Below are densities of states near the Fermi level of 13 crystals of four elements. We calculated them with the unnamed code at the r2SCAN level. Structure relaxation was done separately, with PBE. Mean atomic masses were not calculated. They were taken from the formulas.

```
crystal,structure,DOS within 0.2 eV of the Fermi level (states/eV per atom),mean atomic mass (u)
TiFe2BiO6,R3,0.71,46.45
TiAl2CoNi2,Amm2,0.68,46.36
TiCo3Rh3W,P-4m2,0.63,89.65
ZrZn2AuPd4,R-3m,0.52,105.58
HfZn2AuPd4,R-3m,0.47,116.49
BiSbSe2O2,Cmmm,0.46,86.78
CoNiRuGe6,P3m1,0.45,72.72
ZrHf3P3C,Amm2,0.32,91.45
PtIr3SiGe3,Pm,0.31,127.21
Pd3PtSiGe3,Pm,0.25,95.04
LaTaP2Br2,R-3m,0.19,90.27
Ba2VBiO6,P4/mmm,0.17,63.06
BaCaGa4P4,P-3m1,0.03,58.02
```

The density of states near the Fermi level ranges from 0.03 states/eV per atom for BaCaGa4P4 to 0.71 states/eV per atom for TiFe2BiO6. In these crystals, mean atomic mass and density of states near the Fermi level do not appear to be related in any clear way.

The 3 crystals that contain titanium have a mean density of states near the Fermi level of 0.67 states/eV per atom. The others average 0.32 states/eV per atom. TiCo3Rh3W has a mean atomic mass of 89.65 u and LaTaP2Br2 one of 90.27 u. Their density of states near the Fermi level values, 0.63 states/eV per atom and 0.19 states/eV per atom, lie well apart.